# Computed substitution energy, change in volume per atom, density of states near the Fermi level and distance to the site's neighbours of point defects in crystals that contain palladium

This table covers 13 point defects in crystals that contain palladium. The columns give substitution energy, change in volume per atom, density of states near the Fermi level and distance to the site's neighbours, calculated with PBE using the unnamed plane-wave code.

```
crystal       crystal structure                      defect  substitution energy (eV)  change in volume (%)  DOS within 0.4 eV of the Fermi level (states/eV per atom)  mean distance to neighbours (Å)
NiPd5                     P-3m1  Au-doped, cell of 24 atoms                      -0.1                 0.714                                                      1.442                             2.80
Ti3Pd5                   P4/mmm  Li-doped, cell of 32 atoms                       0.6                -0.387                                                      0.812                             2.73
Pd8PI                       P-4  As-doped, cell of 40 atoms                       0.8                 0.597                                                      0.530                             2.46
Mn3PdTe4                   C2/m  Li-doped, cell of 32 atoms                      -1.4                -0.046                                                      0.498                             2.92
La2Au5Pd5                 P-3m1  Zr-doped, cell of 36 atoms                       1.8                -1.333                                                      0.427                             3.48
Li3Al2Pd3                  Pmm2  Ag-doped, cell of 32 atoms                       0.8                 0.932                                                      0.400                             2.77
YPd3I2N2                     Cc  Br-doped, cell of 32 atoms                      -0.3                -0.803                                                      0.395                             2.74
NiPdSiGe                 Pmn2_1  As-doped, cell of 32 atoms                       0.6                 1.000                                                      0.338                             2.61
PdPt5Si3                     C2  Ni-doped, cell of 36 atoms                       0.4                -0.752                                                      0.301                             2.67
Ni2PdPtSi4                   Pm  Co-doped, cell of 32 atoms                       0.1                -1.729                                                      0.298                             2.51
Cu5Au2Pd                 P4/mmm  Ag-doped, cell of 32 atoms                       0.4                -0.054                                                      0.292                             2.72
Pd2SiGe                  Pmc2_1  Al-doped, cell of 32 atoms                      -0.7                 0.182                                                      0.280                             2.68
Ni3Pd2Pt3Si4                 Pm  Ga-doped, cell of 24 atoms                       0.4                 0.795                                                      0.249                             2.51
```

Between the density of states near the Fermi level and the substitution energy, this table shows no clear connection. Of all entries, Zr-doped La2Au5Pd5 has the highest substitution energy (1.8 eV). Li-doped Mn3PdTe4 has the lowest (-1.4 eV).

Each defect is neutral. Its energy is given for atoms exchanged with the pure elements.